# Crystals that contain zinc: calculated formation energy, effective electron mass and effective hole mass

For 9 crystals that contain zinc we calculated the formation energy, effective electron mass and effective hole mass with r2SCAN, using the unnamed plane-wave code, and the results are collected in the table below.

```
crystal,structure,formation energy (eV/atom),electron mass (mₑ),hole mass (mₑ)
CaZn3F8,Pm-3m,-2.8739,0.45,2.135
ZnSiO3,Pbcm,-2.4438,0.47,1.546
Mg2ZnCdS4,P3m1,-1.2719,0.22,0.644
Mg2ZnCdSe4,I-42m,-1.1291,0.17,0.408
Mg2Zn2CdTe5,Imm2,-0.7494,0.15,0.381
Mg2ZnCd2HgTe6,P1,-0.6601,0.12,0.268
ZnCdGeS4,Imma,-0.5259,0.18,1.106
ZnAg2SiSe2S2,C2,-0.5171,0.18,1.028
ZnCd3Hg2Te6,P3m1,-0.4249,0.05,0.129
```

The effective electron mass and the formation energy broadly move in opposite directions: a larger effective electron mass usually comes with a lower formation energy. ZnAg2SiSe2S2 and Mg2Zn2CdTe5 run against this tendency. Although the effective electron mass of ZnAg2SiSe2S2 is larger, 0.18 mₑ as against 0.15 mₑ, its formation energy (−0.5171 eV/atom) is higher than that of Mg2Zn2CdTe5 (−0.7494 eV/atom).